Table of transverse speed of sound, effective hole mass, longitudinal speed of sound and formation energy: crystals that contain strontium

I ran PBEsol calculations in the unnamed code for 12 crystals that contain strontium and collected their transverse speed of sound, effective hole mass, longitudinal speed of sound and formation energy in the table below.

| crystal | transverse speed of sound (km/s) | hole mass (mₑ) | longitudinal speed of sound (km/s) | formation energy (eV/atom) |
|---|---|---|---|---|
| SrCaO4 (C2/m) | 2.973 | 1.3 | 5.7 | -1.99 |
| SrCaO2 (P-3m1) | 3.428 | 0.8 | 6.2 | -2.80 |
| Sr3VO4 (Pm-3m) | 3.557 | 3.9 | 6.1 | -2.30 |
| Sr2Sb2S3O2 (C2/m) | 2.360 | 0.5 | 4.2 | -1.60 |
| SrCa2Ga3Ge3H3 (R3) | 3.004 | 0.2 | 4.9 | -0.50 |
| SrLi2CdSb2 (Pmc2_1) | 1.641 | 0.2 | 3.1 | -0.66 |
| SrCa2O3 (Immm) | 2.643 | 1.2 | 5.7 | -2.77 |
| Sr5TeSe4 (I4/m) | 2.405 | 0.4 | 4.1 | -2.00 |
| Sr3Si2Sb4 (C2/c) | 2.164 | 0.3 | 3.7 | -0.61 |
| BaNa3Sr2P3 (Amm2) | 2.866 | 0.3 | 4.7 | -0.82 |
| SrCaMg2O8 (P-1) | 3.211 | 1.4 | 6.6 | -1.83 |
| Sr2MgSb2 (Cmc2_1) | 2.101 | 0.4 | 3.7 | -0.94 |

Sorting by transverse speed of sound roughly sorts by longitudinal speed of sound too, since higher transverse speeds of sound tend to come with higher longitudinal speeds of sound. I note Sr3VO4 against SrCaMg2O8 as an exception: the transverse speed of sound is 3.557 km/s vs. 3.211 km/s, so the transverse speed of sound of Sr3VO4 is higher, while its longitudinal speed of sound, 6.1 km/s, is lower than the 6.6 km/s I get for SrCaMg2O8. I split the table: the 4 crystals that contain antimony average 2.067 km/s in transverse speed of sound, the remaining ones 3.011 km/s.